The table lists lattice parameter a, elastic constant C12 and elastic constant C11 for 9 crystals of the CsCl type. All values were calculated with LDA in Quantum ESPRESSO 7.5.

<table>
<tr><th>crystal</th><th>a (Å)</th><th>C12 (GPa)</th><th>C11 (GPa)</th></tr>
<tr><td>LaIn</td><td>3.85</td><td>53.9</td><td>70</td></tr>
<tr><td>MgAu</td><td>3.22</td><td>94.0</td><td>122</td></tr>
<tr><td>TiFe</td><td>2.89</td><td>120.5</td><td>439</td></tr>
<tr><td>ScPt</td><td>3.23</td><td>142.7</td><td>202</td></tr>
<tr><td>TiTc</td><td>3.04</td><td>150.6</td><td>405</td></tr>
<tr><td>TiMo</td><td>3.10</td><td>166.3</td><td>256</td></tr>
<tr><td>AlRh</td><td>2.95</td><td>173.9</td><td>333</td></tr>
<tr><td>MnSi</td><td>2.74</td><td>192.9</td><td>399</td></tr>
<tr><td>VRu</td><td>2.95</td><td>251.0</td><td>380</td></tr>
</table>

The lattice parameter a and the elastic constant C11 tend to run opposite. A larger lattice parameter a usually comes with a lower elastic constant C11. An exception is TiTc. It has a larger lattice parameter a than AlRh (3.04 Å and 2.95 Å), yet a higher elastic constant C11 (405 GPa and 333 GPa). The lattice parameter a ranges from 2.74 Å for MnSi to 3.85 Å for LaIn.